We calculate the volume per atom and density of 7 crystals of space group Cmme. We use PET-OMat-S and run the calculations in UPET 0.3.1. The table below shows the results. The mean atomic mass is not a calculated result. It follows from the formula alone.

```json
[
  {"crystal": "Mg3SbAs", "mean atomic mass (u)": 53.92, "volume per atom (Å³)": 26.614, "density (g/cm³)": 3.36},
  {"crystal": "TaNbGa6", "mean atomic mass (u)": 86.52, "volume per atom (Å³)": 16.066, "density (g/cm³)": 8.94},
  {"crystal": "HfCoIrSi2", "mean atomic mass (u)": 97.16, "volume per atom (Å³)": 14.537, "density (g/cm³)": 11.10},
  {"crystal": "Al2CuRu", "mean atomic mass (u)": 54.64, "volume per atom (Å³)": 13.494, "density (g/cm³)": 6.72},
  {"crystal": "VMoSi4", "mean atomic mass (u)": 43.21, "volume per atom (Å³)": 13.252, "density (g/cm³)": 5.41},
  {"crystal": "NiCu3", "mean atomic mass (u)": 62.33, "volume per atom (Å³)": 11.563, "density (g/cm³)": 8.95},
  {"crystal": "FeCo", "mean atomic mass (u)": 57.39, "volume per atom (Å³)": 11.369, "density (g/cm³)": 8.38}
]
```

Mg3SbAs shows the lowest density, 3.36 g/cm³. HfCoIrSi2 shows the highest, 11.10 g/cm³. The density and the mean atomic mass tend to rise together. A higher density usually goes with a higher mean atomic mass. Mg3SbAs has a density of 3.36 g/cm³ and a mean atomic mass of 53.92 u. VMoSi4 has a higher density, 5.41 g/cm³. Its mean atomic mass, 43.21 u, is nonetheless lower. This pair goes against the trend. The atoms of Mg3SbAs are heavier, yet Mg3SbAs is the less dense crystal. They take up more room: 26.614 Å³ per atom against 13.252 Å³ for VMoSi4. Density is mean atomic mass over volume per atom, so the larger volume decides the matter.